# Table of density, formation energy, volume per atom and band gap for crystals of space group P-42m

We look at 16 crystals of space group P-42m in this table. The density, formation energy, volume per atom and band gap were calculated with PBEsol, using GPAW.

| crystal | density (g/cm³) | formation energy (eV/atom) | volume per atom (Å³) | band gap (eV) |
|---|---|---|---|---|
| ZrTi3O8 | 5.019 | −3.13 | 10.00 | 2.454 |
| ZrHf3O8 | 9.544 | −3.52 | 10.94 | 4.339 |
| Mn3CuF8 | 4.651 | −1.95 | 11.32 | 0.000 |
| Si5SnC2 | 3.757 | 0.37 | 15.64 | 0.000 |
| ZrHf3S8 | 6.173 | −1.39 | 19.80 | 0.746 |
| In4AsPN2 | 6.011 | 0.07 | 20.48 | 0.000 |
| Si14GeSn | 2.886 | 0.04 | 21.02 | 0.208 |
| Si14SnPb | 3.422 | 0.12 | 21.81 | 0.000 |
| TaNbCu6Se8 | 6.067 | −0.49 | 22.01 | 1.411 |
| ZrHf3Se8 | 7.568 | −1.06 | 23.01 | 0.323 |
| In4AsP2N | 5.480 | −0.05 | 23.11 | 0.000 |
| Ga5CuSe8 | 5.285 | −0.54 | 23.43 | 0.439 |
| Si5GeSn2 | 3.951 | 0.11 | 23.66 | 0.155 |
| Ga2Au4Sn4BiSb | 10.018 | −0.11 | 23.94 | 0.000 |
| AlGaIn2As4 | 5.119 | −0.27 | 25.38 | 0.257 |
| Ag2HgI4 | 6.010 | −0.43 | 36.47 | 1.022 |

Crystals with a higher formation energy tend to have a smaller band gap. Take AlGaIn2As4 and Mn3CuF8. The formation energy of AlGaIn2As4 is higher, −0.27 eV/atom against −1.95 eV/atom. But its band gap is larger, 0.257 eV against 0.000 eV. The same happens with Si5GeSn2 and Ga2Au4Sn4BiSb. Si5GeSn2 has a higher formation energy than Ga2Au4Sn4BiSb (0.11 eV/atom vs. −0.11 eV/atom). But the band gap of Si5GeSn2 is larger: 0.155 eV vs. 0.000 eV. The 4 crystals that contain zirconium have a mean band gap of 1.966 eV. For the others the mean is 0.291 eV.